This table collects density of states near the Fermi level and work function for 9 films with (11-20) faces, all obtained from PBEsol calculations in CP2K. The crystal structures were relaxed beforehand with a different method, PBE.

| crystal | crystal structure | film | DOS within 0.2 eV of the Fermi level (states/eV per atom) | work function (eV) |
|---|---|---|---|---|
| Ga3CoCu(11-20) | P3m1 | 8.2 Å | 0.48 | 4.788 |
| IrRu(11-20) | WC type | 6.8 Å | 1.46 | 4.766 |
| CoPdO2(11-20) | R-3m | 5.7 Å | 0.73 | 4.745 |
| WSiC2(11-20) | P3m1 | 4.7 Å | 0.42 | 4.515 |
| CuAuSn2(11-20) | P-3m1 | 6.5 Å | 0.58 | 4.448 |
| Mo2N(11-20) | R-3m | 5.8 Å | 0.73 | 4.133 |
| CaV2As2(11-20) | P-3m1 | 7.9 Å | 0.75 | 3.791 |
| Hf4C3N(11-20) | R-3m | 4.9 Å | 0.48 | 3.655 |
| Nb2C(11-20) | CdI2 type | 4.7 Å | 0.85 | 3.566 |

The work function ranges from 3.566 eV for Nb2C(11-20) to 4.788 eV for Ga3CoCu(11-20). No clear relation between the work function and the density of states near the Fermi level is apparent in these data. Averaged over the 3 crystals that contain carbon, the work function is 3.912 eV. Over the remaining crystals it is 4.445 eV.